The table below lists the electron affinity, ionisation energy and band gap of 12 films that contain carbon. All values were calculated with HSE06@PBE in GPAW 26.7.0. The crystal structures used here had been relaxed beforehand with a different method, r2SCAN.

| crystal | crystal structure | film | electron affinity (eV) | ionisation energy (eV) | band gap (eV) |
|---|---|---|---|---|---|
| BaMgC2O6(11-20) | R-3m | 5.0 Å | 2.097 | 7.86 | 5.8 |
| BaCSNCl(010) | P2_1/m | 4.6 Å | 1.812 | 7.17 | 5.4 |
| KCSN(010) | Pbcm | 16.4 Å | 1.288 | 6.63 | 5.3 |
| CsCSN(100) | Pnma | 8.2 Å | 1.134 | 6.17 | 5.0 |
| MgCd2C3N6(010) | C2/m | 15.5 Å | 2.318 | 5.67 | 3.4 |
| Al2CO(11-20) | P-6m2 | 6.9 Å | 2.563 | 5.87 | 3.3 |
| SiC(110) | zinc blende | 12.3 Å, H-capped | 2.899 | 5.65 | 2.8 |
| CaC2(110) | I4/mmm | 16.2 Å | 3.089 | 5.81 | 2.7 |
| Na2PdC2(11-20) | P-3m1 | 4.5 Å | 1.854 | 3.87 | 2.0 |
| Rb2PdC2(11-20) | P-3m1 | 8.0 Å | 1.762 | 3.56 | 1.8 |
| Rb2PtC2(11-20) | P-3m1 | 11.0 Å | 1.158 | 2.69 | 1.5 |
| K2PtC2(11-20) | P-3m1 | 10.4 Å | 1.529 | 2.98 | 1.4 |

As a rule, crystals with a larger band gap are seen to have a higher ionisation energy as well, although there are exceptions. The trend does not hold everywhere. Compared with Al2CO(11-20), MgCd2C3N6(010) has a larger band gap (3.4 eV against 3.3 eV), but its ionisation energy is lower (5.67 eV against 5.87 eV). Of all crystals in the table, BaMgC2O6(11-20) has the largest band gap, 5.8 eV, while K2PtC2(11-20) has the smallest band gap, 1.4 eV. The 3 crystals that contain sulfur have a mean band gap of 5.2 eV. For the others, a mean of 2.7 eV is found.